# Calculated density of states near the Fermi level and Fermi velocity for crystals that contain platinum

For 8 crystals that contain platinum, density of states near the Fermi level and Fermi velocity were calculated with r2SCAN+D3(BJ)-ATM in the unnamed code and are given in the table.

```
crystal  structure  DOS within 0.2 eV of the Fermi level (states/eV per atom)  mean Fermi velocity (×10⁵ m/s)
PdPt2       I4/mmm                                                      1.799                           3.468
PdPt        P4/mmm                                                      1.709                           3.464
PtRh2         Immm                                                      1.540                           4.145
PtRu2         Immm                                                      0.771                           5.097
Au2Pt         Immm                                                      0.368                           8.495
MgNbPt2     P4/mmm                                                      0.366                           6.275
MgTaPt2     P4/mmm                                                      0.361                           6.714
PtTeSe        P3m1                                                      0.276                           4.930
```

A tendency showed between Fermi velocity and density of states near the Fermi level: as one rose, the other mostly fell. Au2Pt and PtTeSe did not fit the tendency. Au2Pt had the higher Fermi velocity, 8.495 ×10⁵ m/s against 4.930 ×10⁵ m/s, and still the higher density of states near the Fermi level, 0.368 states/eV per atom against 0.276 states/eV per atom. At the top of the range in density of states near the Fermi level stood PdPt2 with 1.799 states/eV per atom, and at the bottom PtTeSe with 0.276 states/eV per atom.